**Calculated density, formation energy, effective hole mass and mean nearest-neighbour distance for crystals of space group Pm**

So what we're looking at is density, formation energy, effective hole mass and mean nearest-neighbour distance for 12 crystals of space group Pm, all calculated with r2SCAN in VASP 6.6.1.

| crystal | density (g/cm³) | formation energy (eV/atom) | hole mass (mₑ) | mean nearest-neighbour distance (Å) |
|---|---|---|---|---|
| Zn5Cd3O8 | 6.11 | −1.428 | 0.3 | 2.001 |
| ZrSi2GeO8 | 5.13 | −2.718 | 1.7 | 1.835 |
| AlIn3As4 | 5.17 | −0.434 | 0.1 | 2.549 |
| La2Sc2N3F3 | 5.10 | −2.749 | 1.4 | 2.211 |
| Be7HgTe8 | 5.52 | −0.393 | 0.3 | 2.466 |
| Al5InAs5P | 3.89 | −0.591 | 0.3 | 2.443 |
| Al2Ga4As3P3 | 4.18 | −0.550 | 0.2 | 2.392 |
| Al2Ga2Sb3As | 4.79 | −0.300 | 0.1 | 2.562 |
| LaLu4Sc3S12 | 5.08 | −2.209 | 0.6 | 2.606 |
| Sc3Ga3In2N8 | 5.26 | −0.942 | 0.8 | 2.016 |
| Nb2VPO10 | 3.72 | −2.448 | 4.3 | 1.749 |
| ScGa3N4 | 5.29 | −0.936 | 0.6 | 1.961 |

- Among these crystals, Al2Ga2Sb3As has the highest formation energy, −0.300 eV/atom, while La2Sc2N3F3 has the lowest, −2.749 eV/atom.
- If you sort by effective hole mass, the formation energy mostly goes down, so a larger effective hole mass tends to come with a lower formation energy.
- If you compare Be7HgTe8 with Al2Ga4As3P3, it goes against the trend. Be7HgTe8 has the larger effective hole mass (0.3 mₑ against 0.2 mₑ), and still its formation energy (−0.393 eV/atom) is higher than that of Al2Ga4As3P3 (−0.550 eV/atom).
- The 4 crystals that contain arsenic have a mean formation energy of −0.469 eV/atom, and the rest have one of −1.728 eV/atom.

These calculations do not settle whether the crystals can be made. Some of them have only ever existed on paper.